## Table of work function and density of states near the Fermi level, films with (10-11) faces

Calculated work function and density of states near the Fermi level for 9 films with (10-11) faces follow. Method: PBE, program: CP2K 2026.2. The crystal structures used here had been relaxed with PBEsol.

```
crystal	crystal structure	film	work function (eV)	DOS within 0.2 eV of the Fermi level (states/eV per atom)
Ti3O2(10-11)	R-3c	6.3 Å	2.813	0.723
ZrAl2B6(10-11)	–	12 Å, Zr at the surface	3.871	0.202
TaN(10-11)	P-62m	9.7 Å	4.106	0.344
Sn4As3(10-11)	R-3m	7.0 Å	4.257	0.299
NiCu4(10-11)	R-3m	4.3 Å	4.645	0.593
PtTe(10-11)	R-3m	13.5 Å	4.649	0.549
Ni2Cu3(10-11)	R-3m	8.6 Å	4.745	0.891
PdIr(10-11)	R-3m	4.7 Å	5.246	1.397
Pd2Pt3(10-11)	R-3m	7.1 Å	5.317	1.796
```

A higher density of states near the Fermi level generally goes with a larger work function, though not in every case. Ti3O2(10-11) and Sn4As3(10-11) break the pattern. Density of states near the Fermi level: 0.723 states/eV per atom for Ti3O2(10-11), 0.299 states/eV per atom for Sn4As3(10-11). Work function: 2.813 eV for Ti3O2(10-11), 4.257 eV for Sn4As3(10-11), so the work function of Ti3O2(10-11) is smaller. Of all entries, Pd2Pt3(10-11) shows the largest work function (5.317 eV) and Ti3O2(10-11) the smallest (2.813 eV).